## Crystals that contain oxygen: degree of spin polarisation near the Fermi level, maximum atomic spin moment and density of states near the Fermi level

For 13 crystals that contain oxygen, we calculated the degree of spin polarisation near the Fermi level, maximum atomic spin moment and density of states near the Fermi level with PBE in GPAW 26.7.0, and the results are collected in the table below. The mean atomic mass is not a calculated quantity but follows directly from the chemical formula.

| crystal | degree of spin polarisation (%) | mean atomic mass (u) | max. spin moment of an atom (μB) | DOS within 0.2 eV of the Fermi level (states/eV per atom) |
|---|---|---|---|---|
| Y2AlFeO6 (Fm-3m) | 100.0 | 35.7 | 0.87 | 0.40 |
| CdCoO2 (P4/mmm) | 97.7 | 50.8 | 2.54 | 0.96 |
| NaLaVO4 (I4mm) | 86.9 | 39.5 | 0.70 | 0.50 |
| Sr2CoIrO6 (I4/m) | 58.8 | 52.2 | 2.78 | 0.46 |
| MnIrBi2O6 (P4mm) | 24.0 | 76.1 | 3.75 | 0.36 |
| TiFeO3 (R-3) | 100.0 | 30.3 | 3.52 | 0.43 |
| Fe2O3 (R-3c) | 97.2 | 31.9 | 0.94 | 0.80 |
| MgFeO2 (P4/mmm) | 59.3 | 28.0 | 2.68 | 0.44 |
| SrCaRu2O6 (P4/mmm) | 5.8 | 42.6 | 1.40 | 0.42 |
| MnNiO2 (I4_1/amd) | 0.3 | 36.4 | 4.11 | 0.61 |
| Sr2IrS2O2 (Imm2) | 2.1 | 66.2 | 0.16 | 0.50 |
| TiMnPb2O6 (P4/mmm) | 93.4 | 61.3 | 2.69 | 0.14 |
| TaNiO4 (Cmmm) | 17.9 | 50.6 | 0.93 | 0.31 |

MnNiO2 shows the largest maximum atomic spin moment in the set, 4.11 μB, and Sr2IrS2O2 the smallest, 0.16 μB. In the present data, density of states near the Fermi level and maximum atomic spin moment vary largely independently of each other.